### How crystals of space group P4/mmm compare: net spin moment per atom and degree of spin polarisation near the Fermi level

Here are 12 crystals of space group P4/mmm with their net spin moment per atom and degree of spin polarisation near the Fermi level. None of these numbers were measured. They come from r2SCAN+rVV10 calculations run in VASP 6.6.1. The structures themselves were not relaxed here. That was done before, with PBEsol. The mean atomic mass is bookkeeping. It follows from the formula of each crystal.

| crystal | mean atomic mass (u) | net moment per atom (μB) | degree of spin polarisation (%) |
|---|---|---|---|
| LuTiAl2O6 | 37.28 | 0.10 | 100.00 |
| TiRuCN | 43.74 | 0.11 | 19.27 |
| Sr2VSbO6 | 44.39 | 0.17 | 81.65 |
| Sr2ZrRuO6 | 46.35 | 0.20 | 89.36 |
| SrMnCO2 | 37.31 | 0.21 | 39.79 |
| TiCrN2 | 31.97 | 0.63 | 22.66 |
| Ba2MnFeO6 | 48.14 | 0.71 | 35.15 |
| MnFeNi5Pd | 63.83 | 1.33 | 41.19 |
| Fe2CoNi5 | 58.01 | 1.39 | 32.18 |
| MnCo7 | 58.43 | 2.03 | 67.44 |
| Mn2CoPd | 68.81 | 2.30 | 41.71 |
| MnFe6Pt | 73.14 | 2.52 | 61.04 |

The degree of spin polarisation near the Fermi level ranges from 19.27 % for TiRuCN up to 100.00 % for LuTiAl2O6. The mean atomic mass and the degree of spin polarisation near the Fermi level vary here without a clear connection.